For this report, the birefringence, maximum zone-centre phonon frequency without LO shift, refractive index and static permittivity of 10 crystals of space group P6_3/mmc were calculated with PBEsol using the unnamed plane-wave code, and the results are collected in the following table.

```
crystal  birefringence, extraordinary less ordinary index  max. phonon at Γ, no LO shift (cm⁻¹)  long-wavelength refractive index  static relative permittivity
CaTe                                                0.276                                178.80                               2.3                           8.4
SrO                                                 0.015                                316.57                               1.8                          10.3
AlAgS2                                              0.255                                490.38                               2.7                          10.2
LaAgO2                                             -0.067                                625.48                               2.2                          11.8
YAuO2                                              -0.140                                681.15                               2.4                          12.1
YCuO2                                              -0.135                                729.66                               2.3                          11.1
AlInO3                                             -0.058                                758.14                               2.0                          10.6
AlAgO2                                             -0.171                                781.83                               2.5                          10.8
YAlO3                                              -0.045                                848.95                               2.0                          16.0
LiLaO2                                             -0.277                                851.01                               1.9                          14.4
```

- Of all the crystals in the table, LiLaO2 has the highest maximum zone-centre phonon frequency without LO shift at 851.01 cm⁻¹, while CaTe has the lowest maximum zone-centre phonon frequency without LO shift at 178.80 cm⁻¹.
- The static permittivity and the maximum zone-centre phonon frequency without LO shift appear to be linked, since a higher static permittivity generally comes with a higher maximum zone-centre phonon frequency without LO shift in this set.
- One exception can be seen when comparing LaAgO2 with AlInO3. Although LaAgO2 has the higher static permittivity (11.8 against 10.6), its maximum zone-centre phonon frequency without LO shift of 625.48 cm⁻¹ is lower than that of AlInO3, which is 758.14 cm⁻¹.